Listed below are 15 crystals of space group P312 together with their band gap and volume per atom, as calculated with PBE using CP2K. Band gaps calculated with PBE are usually smaller than measured ones.

| crystal | band gap (eV) | volume per atom (Å³) |
|---|---|---|
| BaLiGaF6 | 6.114 | 15.3 |
| LaHfTaO6 | 4.462 | 14.4 |
| LaZrTaO6 | 4.303 | 14.6 |
| LaTiTaO6 | 3.444 | 13.7 |
| BaGaAgF6 | 2.741 | 17.8 |
| CaZrMoO6 | 2.594 | 13.9 |
| CaTiMoO6 | 2.578 | 13.0 |
| CaHfMoO6 | 2.550 | 13.6 |
| CaMoSnO6 | 1.900 | 14.0 |
| LiNiBrO6 | 0.785 | 10.9 |
| BaGaCuF6 | 0.423 | 16.6 |
| V6PN2 | 0.000 | 11.9 |
| NbAl10W | 0.000 | 15.8 |
| Al10WMo | 0.000 | 15.4 |
| TaNbAl10 | 0.000 | 16.3 |

The band gap and the volume per atom show no clear relation in this table. In the series LaTiTaO6 3.444 eV, LaZrTaO6 4.303 eV, LaHfTaO6 4.462 eV, one element is replaced by the next heavier member of its group, and the band gap rises at each step. Averaged over the 3 crystals that contain aluminium, the band gap is 0.000 eV. For the remaining crystals the mean is 2.658 eV.